### Values of minimum direct gaps calculated for crystals that contain vanadium

Calculations with B3LYP, carried out in VASP 6.6.1, provided the minimum direct gaps of the 8 crystals that contain vanadium given in the table. The structures used here were obtained from a previous relaxation with PBEsol. The mean atomic mass is given for reference and is derived from the chemical formula alone.

| crystal | structure | mean atomic mass (u) | minimum direct gap (eV) |
|---|---|---|---|
| CaV2O6 | C2/m | 26.44 | 4.3 |
| LiV2BiO7 | C2 | 39.07 | 4.0 |
| V2ZnO6 | C2/m | 29.25 | 3.9 |
| V2CdO6 | C2/m | 34.48 | 3.9 |
| TaVO5 | P2_1/m | 44.56 | 3.5 |
| VInO4 | I4_1/a | 38.29 | 3.5 |
| VInC2 | R3m | 47.45 | 2.2 |
| TaVS5 | P2_1/m | 56.03 | 2.2 |

The mean atomic masses and minimum direct gaps in the table are broadly anticorrelated: crystals with a higher mean atomic mass mostly show a smaller minimum direct gap. Counter to this tendency, the minimum direct gap of LiV2BiO7 (4.0 eV) is larger than that of V2ZnO6 (3.9 eV), even though the mean atomic mass of LiV2BiO7 is higher (39.07 u vs 29.25 u).